# Densities of states near the Fermi level of crystals of space group I4/mmm

The table lists the densities of states near the Fermi level of 13 crystals of space group I4/mmm, calculated with vdW-DF2 in SIESTA. The crystal structures had been relaxed beforehand with a different method, PBEsol. The calculations do not provide the mean atomic mass. It is obtained from the formula of each crystal.

\begin{tabular}{lrr}
\hline
crystal & DOS within 0.2 eV of the Fermi level (states/eV per atom) & mean atomic mass (u) \\
\hline
Zr2TiN2O & 0.521 & 45.7 \\
YNi2Si2 & 0.593 & 52.5 \\
LaCo2B2 & 0.432 & 55.7 \\
BaMn2Si2 & 0.678 & 60.7 \\
YRu2Si2 & 0.481 & 69.4 \\
YPd2Si2 & 0.458 & 71.6 \\
Hf2TiN2O & 0.485 & 74.8 \\
LiHfGe & 0.357 & 86.0 \\
TaNi3 & 0.362 & 89.3 \\
BaMn2Sn2 & 0.368 & 96.9 \\
YAu2Si2 & 0.243 & 107.8 \\
HfAgGe & 0.248 & 119.7 \\
HfAuGe & 0.265 & 149.4 \\
\hline
\end{tabular}

In most cases, the crystals with the higher density of states near the Fermi level have the lower mean atomic mass. The tendency does not hold for Hf2TiN2O and LaCo2B2. Although Hf2TiN2O has a higher density of states near the Fermi level, 0.485 states/eV per atom compared with 0.432 states/eV per atom, its mean atomic mass of 74.8 u is higher than the 55.7 u of LaCo2B2. BaMn2Si2 shows the highest density of states near the Fermi level, 0.678 states/eV per atom. At the other end, YAu2Si2 has the lowest density of states near the Fermi level, 0.243 states/eV per atom.